Data set of films with (001) faces with electron affinity, ionisation energy and band gap

This table lists 6 films with (001) faces with their electron affinity, ionisation energy and band gap. All values were calculated with RPBE in Quantum ESPRESSO 7.5. Before these calculations, the crystal structures had been relaxed with PBEsol.

\begin{tabular}{lrrrrr}
\hline
crystal & crystal structure & film & electron affinity (eV) & ionisation energy (eV) & band gap (eV) \\
\hline
SrCa2O3(001) & – & 14 Å, Sr at the surface & 1.071 & 2.76 & 1.69 \\
BaS2(001) & Cmcm & 9.0 Å & 2.834 & 3.55 & 0.72 \\
CaO(001) & – & 14 Å, Ca at the surface & 1.099 & 3.90 & 2.80 \\
PbSe(001) & rock salt & 18.3 Å & 3.449 & 4.27 & 0.82 \\
Ca2MgO3(001) & – & 14 Å, Mg at the surface & 2.377 & 5.35 & 2.98 \\
ZrO2(001) & P2\_1/c & 10.4 Å & 3.201 & 6.87 & 3.67 \\
\hline
\end{tabular}

On the whole, band gap follows ionisation energy: where the ionisation energy is higher, the band gap tends to be larger. Against this tendency, BaS2(001) has a higher ionisation energy than SrCa2O3(001) (3.55 eV against 2.76 eV) but a smaller band gap (0.72 eV against 1.69 eV). The highest ionisation energy in the table belongs to ZrO2(001), at 6.87 eV, and the lowest to SrCa2O3(001), at 2.76 eV.